# Data memo: shear modulus, isotopically pure lattice thermal conductivity at 300 K and formation energy of crystals that contain titanium

Calculations with PBEsol in the unnamed plane-wave code gave the shear modulus, isotopically pure lattice thermal conductivity at 300 K and formation energy shown below for 10 crystals that contain titanium.

```
crystal,structure,shear modulus (GPa),"lattice thermal conductivity at 300 K, single isotopes (W/(m K))",formation energy (eV/atom)
Ba3Zr2TiO9,P-3m1,102,5,-3.33
HfTiO4,Pmc2_1,24,3,-3.20
ZrTiO4,Pmc2_1,23,3,-3.18
TiO2,Pbcn,88,7,-3.12
MgTiO3,R3c,84,11,-3.02
SrTi2PbO6,Pmm2,72,3,-2.82
CaTi2PbO6,Pmm2,39,3,-2.80
Ba3TiSn2O9,P-3m1,101,6,-2.62
HfTiGe2O8,I-4,79,5,-2.49
ZrTiGe2O8,Immm,112,9,-2.47
```

As a rule, the shear modulus is higher for the crystals whose isotopically pure lattice thermal conductivity at 300 K is higher. MgTiO3 departs from the tendency relative to Ba3Zr2TiO9: a higher isotopically pure lattice thermal conductivity at 300 K (11 W/(m K) against 5 W/(m K)) with a lower shear modulus (84 GPa against 102 GPa).